Crystals that contain indium: shear modulus, mean nearest-neighbour distance and longitudinal speed of sound

The table lists the shear modulus, mean nearest-neighbour distance and longitudinal speed of sound of 9 crystals that contain indium. All values were calculated with SevenNet-0 in SevenNet 0.13.0.

```
crystal,structure,shear modulus (GPa),mean nearest-neighbour distance (Å),longitudinal speed of sound (km/s)
ScAlGaInSe6,Cm,11.44,2.545,3.16
InFe2Co4Pb,R-3m,35.67,2.577,4.70
Al2In3As2P3,Cm,27.11,2.477,4.78
AlGaIn3P5,C222_1,28.73,2.481,4.97
AlInCu2O4,R-3m,37.47,1.919,5.76
Ga4InN5,R3m,73.53,1.973,6.54
AlInO3,R3,74.63,1.971,6.59
YSc2InN4,C2/m,87.32,2.285,7.06
ScInSi2O7,C2/c,61.70,1.728,7.54
```

In this table, longitudinal speed of sound and shear modulus mostly rise together. A few crystals may depart from this. The trend does not hold for ScInSi2O7 and AlInO3. ScInSi2O7 has a higher longitudinal speed of sound than AlInO3 (7.54 km/s and 6.59 km/s). Its shear modulus of 61.70 GPa is still lower than the 74.63 GPa of AlInO3. The mean shear modulus is 35.88 GPa for the 5 crystals that contain aluminium. It is 64.56 GPa for all other crystals listed.